**Band gap, effective hole mass and effective electron mass across crystals that contain tin**

We calculate the band gap, effective hole mass and effective electron mass of 9 crystals that contain tin with PBE+D3 in SIESTA and collect the values in the table below. Before these calculations, PBE relaxes the crystal structures.

| crystal | structure | band gap (eV) | hole mass (mₑ) | electron mass (mₑ) |
|---|---|---|---|---|
| Cs2SnPbI6 | P4/m | 1.019 | 0.2 | 0.2 |
| Cs2CdSnI6 | P4/m | 0.763 | 0.3 | 0.4 |
| Mg2SiSnN4 | I-4 | 2.135 | 1.1 | 0.2 |
| Si4GeSnN8 | Pm | 2.833 | 1.4 | 0.5 |
| Si3SnO8 | Immm | 2.864 | 1.4 | 0.4 |
| Si3SnO8 | Imm2 | 2.861 | 1.4 | 0.4 |
| SnSiO4 | P-42_1m | 1.527 | 1.6 | 0.3 |
| KLaSn2O6 | P4/mmm | 0.928 | 1.8 | 0.2 |
| Sn2Bi2O7 | Fd-3m | 2.728 | 3.4 | 0.4 |

Knowing the effective hole mass tells us little about the band gap here. The 5 crystals that contain oxygen have a mean effective hole mass of 1.9 mₑ, the others one of 0.8 mₑ.